The table lists surface energy, work function and density of states near the Fermi level for 16 films with (100) faces. All values were calculated with PBE in VASP.

\begin{tabular}{lrrrrr}
\hline
crystal & crystal structure & film & surface energy (J/m²) & work function (eV) & DOS within 0.2 eV of the Fermi level (states/eV per atom) \\
\hline
Fe2CoNi(100) & Imm2 & 4.9 Å & 2.144 & 4.3 & 0.920 \\
SnSb(100) & I-4m2 & 12.1 Å & 0.276 & 4.2 & 0.461 \\
PdSn(100) & Pnma & 12.3 Å & 1.122 & 4.3 & 0.410 \\
NbW2(100) & Fmmm & 8.0 Å & 3.437 & 4.1 & 1.006 \\
AlSb(100) & I-4m2 & 8.2 Å & 0.521 & 4.4 & 0.481 \\
TiTaS2(100) & Imm2 & 4.9 Å & 1.236 & 4.0 & 0.536 \\
NiRu2Si6(100) & Immm & 5.8 Å & 1.255 & 4.8 & 0.472 \\
LuNi2B2C(100) & I4/mmm & 8.7 Å & 2.241 & 4.3 & 0.571 \\
NbPd3(100) & I4/mmm & 5.9 Å & 2.056 & 4.5 & 0.973 \\
TiVO4(100) & Cmmm & 13.0 Å & 0.194 & 5.7 & 0.268 \\
CaBe2Ge2(100) & P4/nmm & 6.0 Å & 0.937 & 4.2 & 0.396 \\
LaIrGe3(100) & I4mm & 4.5 Å & 0.980 & 4.2 & 0.687 \\
Si2Ge2SnC(100) & Imm2 & 5.8 Å & 1.018 & 4.7 & 0.306 \\
MgNi2AgGe2(100) & Pmn2\_1 & 6.1 Å & 1.059 & 4.3 & 0.543 \\
TaW(100) & Cmmm & 11.3 Å & 3.444 & 4.0 & 1.108 \\
NdFeSi(100) & P4/nmm & 4.1 Å & 1.415 & 2.9 & 2.804 \\
\hline
\end{tabular}

The density of states near the Fermi level spans from 0.268 states/eV per atom for TiVO4(100) to 2.804 states/eV per atom for NdFeSi(100). The density of states near the Fermi level and the surface energy tend to rise together. Crystals with a higher density of states near the Fermi level mostly have a higher surface energy. The trend fails for LaIrGe3(100) and NiRu2Si6(100). By density of states near the Fermi level, LaIrGe3(100) is ahead: 0.687 states/eV per atom against 0.472 states/eV per atom. By surface energy, the result is lower for LaIrGe3(100): 0.980 J/m² against 1.255 J/m². Mean density of states near the Fermi level: 1.194 states/eV per atom for the 3 crystals that contain silicon, 0.643 states/eV per atom for all others.